**Net spin moment per atom and work function of films that contain chromium**

Calculations with AM05, run in SIESTA, supply the net spin moment per atom and work function of the 6 films that contain chromium in the table. All calculations start from structures that PBEsol had already relaxed.

```json
[
  {"crystal": "CrCuS2(11-20)", "crystal structure": "R3m", "film": "5.2 Å", "net moment per atom (μB)": 0.75, "work function (eV)": 4.836},
  {"crystal": "CrAgTe2(11-20)", "crystal structure": "P-3m1", "film": "4.2 Å", "net moment per atom (μB)": 0.75, "work function (eV)": 4.675},
  {"crystal": "TiCr2S4(001)", "crystal structure": "C2/m", "film": "15.8 Å", "net moment per atom (μB)": 0.54, "work function (eV)": 4.674},
  {"crystal": "Nb2MnCrP2(100)", "crystal structure": "Pmn2_1", "film": "7.0 Å", "net moment per atom (μB)": 0.54, "work function (eV)": 3.802},
  {"crystal": "NbCrO4(100)", "crystal structure": "I-4m2", "film": "5.8 Å", "net moment per atom (μB)": 0.46, "work function (eV)": 4.393},
  {"crystal": "HfTaCrN3(010)", "crystal structure": "Imm2", "film": "8.7 Å", "net moment per atom (μB)": 0.28, "work function (eV)": 2.773}
]
```

On the whole, the net spin moment per atom grows with the work function: where the work function is larger, the net spin moment per atom is mostly larger too. Compare NbCrO4(100) with Nb2MnCrP2(100): the work function of NbCrO4(100), 4.393 eV, exceeds that of Nb2MnCrP2(100), 3.802 eV, yet the net spin moment per atom of NbCrO4(100), 0.46 μB, is smaller than the 0.54 μB of Nb2MnCrP2(100). With almost equal work function (4.675 eV for CrAgTe2(11-20), 4.674 eV for TiCr2S4(001)), the two crystals still reach quite different values of net spin moment per atom, 0.75 μB and 0.54 μB.